Calculated mean nearest-neighbour distances of crystals that contain tungsten

I calculated the mean nearest-neighbour distances for 17 crystals that contain tungsten with PET-MAD-S 1.6, using UPET 0.3.1, and list the results below. A note on the mass column. No calculation is needed for it. It comes from the chemical formula alone.

| crystal | mean atomic mass (u) | mean nearest-neighbour distance (Å) |
|---|---|---|
| W4Mo (Fmmm) | 166.26 | 2.741 |
| TiW3 (P2/m) | 149.85 | 2.721 |
| W3Mo2 (Fmmm) | 148.68 | 2.740 |
| NbW3Mo2 (Amm2) | 139.39 | 2.736 |
| TaWSi (P3m1) | 130.96 | 2.579 |
| WMo2 (I4/mmm) | 125.25 | 2.740 |
| TaWSiC (R3m) | 101.22 | 2.272 |
| Ta2W3CN4 (Amm2) | 98.15 | 2.199 |
| Ta2W2CN3 (Fmm2) | 97.95 | 2.203 |
| WMoN (I4_1md) | 97.93 | 2.125 |
| ZrTaWC3 (P3m1) | 82.01 | 2.229 |
| TaWSi4 (P4/mmm) | 79.52 | 2.628 |
| ZrTaWSi6 (P2) | 69.39 | 2.555 |
| WSO2 (Cmmm) | 61.97 | 2.010 |
| WTeO6 (P4/mbm) | 50.93 | 1.902 |
| WSi2GeO8 (C2/m) | 36.72 | 1.818 |
| WMoB8 (C2/m) | 36.63 | 1.872 |

There is a trend here. As the mean atomic mass goes up, the mean nearest-neighbour distance tends to go up too. Expect some exceptions. Not every pair follows the trend. For Ta2W3CN4 the mean atomic mass is 98.15 u and the mean nearest-neighbour distance is 2.199 Å. For TaWSi4 they are 79.52 u and 2.628 Å. So Ta2W3CN4 has the higher mean atomic mass, but its mean nearest-neighbour distance is smaller. For W4Mo the mean nearest-neighbour distance is 2.741 Å. No crystal in the table goes above that. For WSi2GeO8 it is 1.818 Å, and none goes below.